We ran PET-OMAD-S calculations in UPET on 12 films with (0001) faces and collected their surface energy and mean nearest-neighbour distance in the table below.

<table>
<tr><th>crystal</th><th>crystal structure</th><th>film</th><th>surface energy (J/m²)</th><th>mean nearest-neighbour distance (Å)</th></tr>
<tr><td>MoSi2(0001)</td><td>P6_222</td><td>8.8 Å</td><td>1.9</td><td>2.502</td></tr>
<tr><td>HgSn3(0001)</td><td>P6_3/mmc</td><td>8.2 Å</td><td>0.3</td><td>3.187</td></tr>
<tr><td>Mg3Cd(0001)</td><td>P6_3/mmc</td><td>12.7 Å</td><td>0.6</td><td>3.071</td></tr>
<tr><td>Al3Cu2(0001)</td><td>P-3m1</td><td>20.2 Å</td><td>1.2</td><td>2.468</td></tr>
<tr><td>Ge(0001)</td><td>P6_3/mmc</td><td>12.4 Å</td><td>0.4</td><td>2.877</td></tr>
<tr><td>Sc(0001)</td><td>hcp</td><td>10.3 Å</td><td>1.2</td><td>3.076</td></tr>
<tr><td>NaMo3Se3(0001)</td><td>P6_3/m</td><td>6.8 Å</td><td>1.1</td><td>2.619</td></tr>
<tr><td>WSn2(0001)</td><td>P6_222</td><td>12.5 Å</td><td>0.8</td><td>2.781</td></tr>
<tr><td>Fe(0001)</td><td>hcp</td><td>9.5 Å</td><td>2.8</td><td>2.331</td></tr>
<tr><td>Ag(0001)</td><td>P6_3/mmc</td><td>11.7 Å</td><td>1.0</td><td>2.855</td></tr>
<tr><td>Ga3Pt2(0001)</td><td>P-3m1</td><td>21.0 Å</td><td>1.1</td><td>2.543</td></tr>
<tr><td>Si3N4(0001)</td><td>P6_3/m</td><td>5.9 Å</td><td>2.7</td><td>1.663</td></tr>
</table>

No crystal in the table has a mean nearest-neighbour distance above that of HgSn3(0001) (3.187 Å) or below that of Si3N4(0001) (1.663 Å). Crystals with a larger mean nearest-neighbour distance tend to have a lower surface energy, though this is a tendency and not a strict rule. For Sc(0001) and WSn2(0001) the rule breaks down. The mean nearest-neighbour distance is 3.076 Å for Sc(0001) and 2.781 Å for WSn2(0001), while the surface energy is 1.2 J/m² for Sc(0001) and 0.8 J/m² for WSn2(0001), so the surface energy of Sc(0001) is higher.